# Debye temperature, elastic constant C12, volume per atom and Young's modulus for a set of crystals that contain copper

This table holds calculated Debye temperature, elastic constant C12, volume per atom and Young's modulus for 6 crystals that contain copper. The calculations were done in MACE at the MACE-MPA-0 level.

| crystal | structure | elastic Debye temperature (K) | C12 (GPa) | volume per atom (Å³) | Young's modulus (GPa) |
|---|---|---|---|---|---|
| Zr2FeCuO6 | R3 | 439 | 154.1 | 12.18 | 133.7 |
| Cu2Mo | P6/mmm | 405 | 126.3 | 13.01 | 206.5 |
| AlNiCuAg | P4mm | 317 | 95.0 | 13.57 | 107.7 |
| AlCu5Hg2 | I4/mmm | 212 | 45.1 | 14.66 | 69.9 |
| InCuSn2 | P-6m2 | 150 | 44.6 | 24.44 | 32.8 |
| In2CuSbSe2 | I-4m2 | 195 | 27.2 | 28.89 | 46.9 |

The elastic constant C12 ranges from 27.2 GPa for In2CuSbSe2 to 154.1 GPa for Zr2FeCuO6. Sorted by elastic constant C12, the crystals stand in exactly the reverse order of their sorting by volume per atom, with no exception. Compare AlCu5Hg2 and InCuSn2. Their elastic constant C12 is close (45.1 GPa against 44.6 GPa), their volume per atom is not (14.66 Å³ against 24.44 Å³).